The table lists band gaps for 13 crystals that contain titanium, calculated with LDA+U in SIESTA. Structural relaxation was done beforehand, with r2SCAN. The mean atomic mass is not a result of the calculations. It follows directly from the formula.

| crystal | structure | mean atomic mass (u) | band gap (eV) |
|---|---|---|---|
| TiWO5 | I4mm | 45 | 0.774 |
| Ti2InAgO6 | I-42m | 41 | 0.891 |
| BaTiAl2O6 | R32 | 34 | 1.624 |
| BaCaTi2O6 | P4/mmm | 37 | 2.027 |
| SrTiO3 | I4/mcm | 37 | 2.179 |
| Sr2TiSnO6 | Pmm2 | 44 | 2.304 |
| TiO2 | I4_1/amd | 27 | 2.337 |
| ZrTi2Pb3O9 | Cmmm | 64 | 2.429 |
| Ba2ZrTiO6 | P4/mmm | 51 | 2.443 |
| HfTiPb2O6 | Fm-3m | 74 | 2.461 |
| TiO2 | Pnma | 27 | 3.299 |
| MgHfTiO5 | Amm2 | 41 | 3.370 |
| ZrHfTi2O8 | Cm | 41 | 3.653 |

ZrHfTi2O8 tops the table in band gap with 3.653 eV, while TiWO5 comes last with 0.774 eV. For these crystals, the band gap and the mean atomic mass show no evident connection.